Single layers that contain bromine and their mean nearest-neighbour distance, ionisation energy, net spin moment per atom and band gap

The table lists the mean nearest-neighbour distance, ionisation energy, net spin moment per atom and band gap of 9 single layers that contain bromine. We calculate all values with rev-vdW-DF2 in VASP.

```json
[
  {"crystal": "CrBr3", "mean nearest-neighbour distance (Å)": 2.5024, "ionisation energy (eV)": 6.38, "net moment per atom (μB)": 0.75, "band gap (eV)": 1.539},
  {"crystal": "MnZnBr4", "mean nearest-neighbour distance (Å)": 2.6470, "ionisation energy (eV)": 6.10, "net moment per atom (μB)": 0.83, "band gap (eV)": 1.355},
  {"crystal": "NiSnBr6", "mean nearest-neighbour distance (Å)": 2.5543, "ionisation energy (eV)": 6.53, "net moment per atom (μB)": 0.25, "band gap (eV)": 1.128},
  {"crystal": "CdNi2Br6", "mean nearest-neighbour distance (Å)": 2.5669, "ionisation energy (eV)": 6.31, "net moment per atom (μB)": 0.44, "band gap (eV)": 0.826},
  {"crystal": "Ni2BrCl3", "mean nearest-neighbour distance (Å)": 2.4083, "ionisation energy (eV)": 6.39, "net moment per atom (μB)": 0.67, "band gap (eV)": 0.740},
  {"crystal": "CrBrO", "mean nearest-neighbour distance (Å)": 2.1402, "ionisation energy (eV)": 5.41, "net moment per atom (μB)": 1.00, "band gap (eV)": 0.509},
  {"crystal": "CrSBr", "mean nearest-neighbour distance (Å)": 2.4211, "ionisation energy (eV)": 5.97, "net moment per atom (μB)": 1.00, "band gap (eV)": 0.465},
  {"crystal": "CrGaS2Br2", "mean nearest-neighbour distance (Å)": 2.4521, "ionisation energy (eV)": 6.05, "net moment per atom (μB)": 0.50, "band gap (eV)": 0.414},
  {"crystal": "Cu2ReBr6", "mean nearest-neighbour distance (Å)": 2.3904, "ionisation energy (eV)": 5.76, "net moment per atom (μB)": 0.33, "band gap (eV)": 0.339}
]
```

- Of all the crystals here, MnZnBr4 shows the largest mean nearest-neighbour distance, at 2.6470 Å, while CrBrO shows the smallest mean nearest-neighbour distance, at 2.1402 Å.
- Crystals with a larger mean nearest-neighbour distance tend to have a larger band gap as well.
- CdNi2Br6 does not follow this trend. Its mean nearest-neighbour distance is larger than that of CrBr3 (2.5669 Å against 2.5024 Å), but its band gap is smaller (0.826 eV against 1.539 eV).